### Computed maximum zone-centre phonon frequency without LO shift and shear modulus of crystals of space group P3m1

The data set covers 8 crystals of space group P3m1. For each crystal it gives maximum zone-centre phonon frequency without LO shift and shear modulus, calculated with MACE-MPA-0 using MACE 0.3.16.

```
crystal,"max. phonon at Γ, no LO shift (cm⁻¹)",shear modulus (GPa)
VW2Mo3C6,651,187.97
Zr2Hf2CN3,631,141.17
WMoSiC,505,85.94
TaNb5N6,526,42.67
AlGa2InSb4,281,23.26
MgSnPbSe3,237,22.20
GaIn5SbAs5,227,21.04
GaInBi2,155,11.58
```

The shear modulus ranges from 11.58 GPa for GaInBi2 to 187.97 GPa for VW2Mo3C6. A higher shear modulus tends to go with a higher maximum zone-centre phonon frequency without LO shift. Compare WMoSiC with TaNb5N6. The shear modulus of WMoSiC, 85.94 GPa, is higher than the 42.67 GPa of TaNb5N6. The maximum zone-centre phonon frequency without LO shift of WMoSiC, 505 cm⁻¹, is lower than the 526 cm⁻¹ of TaNb5N6. This goes against the tendency.